# Calculated density, effective electron mass and mean nearest-neighbour distance for crystals that contain copper

This table collects calculated density, effective electron mass and mean nearest-neighbour distance for 6 crystals that contain copper, obtained with AM05 in SIESTA. The mean atomic mass in the table is not a calculated result but follows directly from the formula.

| crystal | structure | density (g/cm³) | electron mass (mₑ) | mean atomic mass (u) | mean nearest-neighbour distance (Å) |
|---|---|---|---|---|---|
| Cu8SeSO2 | F-43m | 5.47 | 0.5 | 54.28 | 1.8909 |
| CuScO2 | P6_3/mmc | 4.61 | 1.0 | 35.12 | 1.8996 |
| GaInCu2O4 | P-3m1 | 6.23 | 0.4 | 46.95 | 1.9092 |
| ScIn2Cu3O6 | C2/m | 5.73 | 0.6 | 46.77 | 1.9165 |
| CsCu2Br3 | Cmcm | 4.72 | 0.3 | 83.29 | 2.6687 |
| CsCu2I3 | Cmcm | 5.03 | 0.3 | 106.78 | 2.8508 |

The largest mean nearest-neighbour distance belongs to CsCu2I3, at 2.8508 Å, while Cu8SeSO2 has the smallest, at 1.8909 Å. Crystals with a larger mean nearest-neighbour distance mostly have a smaller effective electron mass. The tendency does not hold for CuScO2 and Cu8SeSO2. Although the mean nearest-neighbour distance of CuScO2 is larger (1.8996 Å against 1.8909 Å), its effective electron mass is larger (1.0 mₑ against 0.5 mₑ). With a mean nearest-neighbour distance of 1.8996 Å, CuScO2 is very close to ScIn2Cu3O6 (1.9165 Å), but its effective electron mass of 1.0 mₑ differs clearly from the 0.6 mₑ of ScIn2Cu3O6.